Calculated minimum optical phonon frequency, maximum zone-centre phonon frequency without LO shift and mean nearest-neighbour distance of crystals of space group P-6m2

For 11 crystals of space group P-6m2, the table gives the minimum optical phonon frequency, maximum zone-centre phonon frequency without LO shift and mean nearest-neighbour distance obtained from PET-OMat-S+D3(BJ) calculations in UPET 0.3.1. The mean atomic mass is not a calculated result but follows from the formula.

```
crystal	min. optical phonon at Γ (cm⁻¹)	max. phonon at Γ, no LO shift (cm⁻¹)	mean atomic mass (u)	mean nearest-neighbour distance (Å)
AlB2PN2	-538.38	1244.7	18	1.727
WMoS4	25.58	460.0	68	2.402
SrScGeH	102.03	822.0	52	2.432
AlSe	22.45	455.4	53	2.456
GaSe	19.30	299.7	74	2.465
MoSnS4	29.25	413.0	57	2.499
WMoSe4	23.82	347.3	99	2.531
MoTeSe	27.59	337.1	101	2.624
InSe	19.34	220.9	97	2.664
In2TeSe	17.49	210.3	109	2.752
Sr3Se2S	37.25	265.9	75	3.059
```

Where the maximum zone-centre phonon frequency without LO shift is higher, the mean nearest-neighbour distance is usually smaller. An exception is WMoSe4 against GaSe: WMoSe4 has the higher maximum zone-centre phonon frequency without LO shift of the two (347.3 cm⁻¹ against 299.7 cm⁻¹), yet its mean nearest-neighbour distance of 2.531 Å is larger than that of GaSe (2.465 Å). Among these crystals, Sr3Se2S has the largest mean nearest-neighbour distance, at 3.059 Å, while AlB2PN2 has the smallest, at 1.727 Å. Down one group of the periodic table, the series AlSe 2.456 Å, GaSe 2.465 Å, InSe 2.664 Å shows a mean nearest-neighbour distance that increases at each step. Where the table lists a negative phonon frequency, this should be read as an imaginary frequency. It follows that the structure is not stable in this particular form.